### Calculated Poisson's ratio, lattice parameter b, shear modulus and longitudinal speed of sound of crystals of space group I2_12_12_1

Listed below are 12 crystals of space group I2_12_12_1 with their Poisson's ratio, lattice parameter b, shear modulus and longitudinal speed of sound, as computed with PET-OMAD-S in UPET.

```
crystal   Poisson's ratio  b (Å)  shear modulus (GPa)  longitudinal speed of sound (km/s)
GeSeS              0.2134   5.73                13.20                                2.98
AlGaBiAs           0.2743   6.02                27.13                                3.85
MgGeSbAs           0.3196   6.25                19.01                                4.04
MgSiSbAs           0.3180   6.23                21.10                                4.49
ZrTaV4             0.4267   7.14                22.97                                4.56
AlGaSbAs           0.2550   5.91                33.01                                4.60
ZnSiSbAs           0.2623   5.82                34.74                                4.65
MgGeAsP            0.3046   5.91                26.81                                5.13
AlGaAsP            0.2708   5.56                39.80                                5.69
SiGePbN4           0.3156   7.20                60.91                                5.70
ZnSiAsP            0.2522   5.49                47.08                                5.86
SiGeSnN4           0.3079   7.03                76.14                                7.05
```

- The lattice parameter b is largest for SiGePbN4, at 7.20 Å, and smallest for ZnSiAsP, at 5.49 Å.
- The table shows a tendency for the lattice parameter b to rise with the Poisson's ratio.
- Although MgGeSbAs has a higher Poisson's ratio than SiGePbN4 (0.3196 and 0.3156), its lattice parameter b of 6.25 Å is smaller than the 7.20 Å of SiGePbN4.
- The tendency is also not followed by MgSiSbAs relative to SiGeSnN4: with a higher Poisson's ratio (0.3180 as opposed to 0.3079), MgSiSbAs has a smaller lattice parameter b (6.23 Å as opposed to 7.03 Å).
- The mean lattice parameter b is 5.90 Å for the 8 crystals that contain arsenic and 6.78 Å for the rest.